Results for crystals of space group P-6m2: calculated mean nearest-neighbour distance and Fermi velocity

Calculations with PBE+D3(BJ) in Quantum ESPRESSO provided the mean nearest-neighbour distance and Fermi velocity of 6 crystals of space group P-6m2, which are presented in the following table. The mean atomic mass requires no calculation of the kind reported here, since it is fixed by the chemical formula.

```
crystal  mean nearest-neighbour distance (Å)  mean atomic mass (u)  mean Fermi velocity (×10⁵ m/s)
AlPN2                                  1.817                  21.5                             5.0
MgSiN2                                 1.858                  20.1                             2.1
AlAsPN                                 2.168                  36.7                             3.9
In2PN                                  2.325                  68.7                             2.3
SnSbF                                  2.795                  86.5                             7.0
BaAlGe                                 2.861                  79.0                             4.5
```

Of all entries, BaAlGe has the largest mean nearest-neighbour distance and AlPN2 the smallest mean nearest-neighbour distance, at 2.861 Å and 1.817 Å respectively. The data suggest a general tendency: where the mean atomic mass is higher, the mean nearest-neighbour distance is usually larger too. An exception is AlPN2. Its mean atomic mass (21.5 u) is higher than that of MgSiN2 (20.1 u), yet its mean nearest-neighbour distance, 1.817 Å, is smaller than the 1.858 Å of MgSiN2.